**Crystals that contain tellurium: maximum atomic spin moments**

The table lists the maximum atomic spin moments of 8 crystals that contain tellurium, calculated with HSE06 in VASP. Before these calculations, the crystal structures were relaxed with PBEsol. We take the mean atomic mass from the chemical formula. No calculation is needed for it.

```
crystal     structure  mean atomic mass (u)  max. spin moment of an atom (μB)
MnHgTe2            Cm                127.68                             4.415
MnCdTe2          P3m1                105.64                             4.489
Mn2GaAgTe4      I-42m                 99.73                             4.467
Cr2Te3            R-3                 97.36                             3.290
MnTe         wurtzite                 91.27                             4.535
VTe              Cmcm                 89.27                             2.432
V2SbTe          P-6m2                 87.81                             2.318
MnTeS          Pca2_1                 71.53                             1.202
```

When we move to crystals whose mean atomic mass is higher, the maximum atomic spin moment mostly becomes larger too. MnHgTe2 runs against this tendency: its mean atomic mass is higher than that of MnTe (127.68 u against 91.27 u), yet its maximum atomic spin moment is smaller (4.415 μB against 4.535 μB). The maximum atomic spin moment ranges from 1.202 μB for MnTeS to 4.535 μB for MnTe. Crystals that contain manganese, 5 in this table, reach a mean maximum atomic spin moment of 3.822 μB, while the others average 2.680 μB.